Listed here are 12 crystals that contain thallium together with their density, volume per atom and formation energy, which were computed with PBEsol using SIESTA 5.4.2. The mean atomic mass needs no calculation of the crystal and is obtained from the formula alone.

| crystal | structure | density (g/cm³) | volume per atom (Å³) | formation energy (eV/atom) | mean atomic mass (u) |
|---|---|---|---|---|---|
| Tl4Bi3Sb | I4/mmm | 10.9 | 29.88 | −0.017 | 196 |
| CsTlI3 | cubic perovskite | 5.3 | 45.13 | −1.268 | 144 |
| CsTlICl | P4mm | 4.7 | 44.08 | −1.535 | 125 |
| Tl4NiPtH4 | P4/mmm | 11.3 | 15.85 | 0.171 | 108 |
| Li6Tl5Cd | P3m1 | 8.0 | 20.41 | −0.221 | 98 |
| Na3TlTe3 | Pm-3m | 4.5 | 34.33 | −0.508 | 94 |
| Na2LiTlTe3 | P4/mmm | 4.6 | 32.95 | −0.500 | 91 |
| AlTlAsP | P3m1 | 5.5 | 25.34 | −0.114 | 84 |
| Ba3Tl2O6 | I4/mmm | 7.5 | 18.46 | −1.900 | 83 |
| TlCu2BSe4 | I-4 | 6.5 | 21.01 | −0.091 | 82 |
| TlCuO2 | P6_3/mmc | 8.0 | 15.51 | −0.576 | 75 |
| V2TlS2 | I4/mmm | 6.7 | 18.48 | −0.735 | 74 |

At one end of the range stands CsTlI3, whose volume per atom of 45.13 Å³ is the largest in the table, and at the other end TlCuO2, with 15.51 Å³. The density and the volume per atom tend to move in opposite directions: where the density is higher, the volume per atom is mostly smaller. This is not without exceptions. Tl4Bi3Sb, whose density of 10.9 g/cm³ is higher than that of V2TlS2 (6.7 g/cm³), has a volume per atom of 29.88 Å³, which is larger than the 18.48 Å³ of V2TlS2. With a mean atomic mass of 196 u, against 74 u for V2TlS2, Tl4Bi3Sb ends up denser even though each of its atoms occupies more volume. Density equals mean atomic mass divided by volume per atom, and here the mass wins. The comparison of CsTlI3 with Na3TlTe3 yields an exception too, because the density of CsTlI3 is higher (5.3 g/cm³ against 4.5 g/cm³) and yet its volume per atom is larger, 45.13 Å³ as opposed to 34.33 Å³ for Na3TlTe3. The atoms of CsTlI3 are heavier on average than those of Na3TlTe3, 144 u compared with 94 u, and this is why CsTlI3 is the denser crystal although its volume per atom is larger. Density is simply mean atomic mass divided by volume per atom.

Some of the crystals considered here exist only on paper, and calculations of this kind cannot tell whether all of them can be made.